**Minimum direct gaps across crystals of two elements**

Calculated minimum direct gaps for 12 crystals of two elements follow. Method: PBE+D3, program: GPAW 26.7.0. Structures were relaxed beforehand with PBE+D3(BJ). The mean atomic mass column comes from the chemical formula, not from the calculations.

| crystal | structure | mean atomic mass (u) | minimum direct gap (eV) |
|---|---|---|---|
| GaSe | R3m | 74 | 0.80 |
| Sb2Se3 | Pnma | 96 | 0.84 |
| SiP | Cmc2_1 | 30 | 1.21 |
| ZnSe | P4/nmm | 72 | 1.59 |
| InSe | C2/m | 97 | 1.04 |
| As2Se3 | C2/m | 77 | 0.66 |
| BrF3 | Cmc2_1 | 34 | 2.30 |
| CdCl2 | CdI2 type | 61 | 3.64 |
| Sb2S3 | Pnma | 68 | 1.23 |
| BeCl2 | Ibam | 27 | 6.78 |
| CdCl2 | P-4m2 | 61 | 2.97 |
| GaS | R3m | 51 | 1.61 |

In most pairs of crystals, the one with the higher mean atomic mass has the smaller minimum direct gap. Compare CdCl2 (CdI2 type) and SiP: mean atomic mass is 61 u and 30 u, minimum direct gap is 3.64 eV and 1.21 eV. So CdCl2 (CdI2 type) has the higher mean atomic mass but the larger minimum direct gap.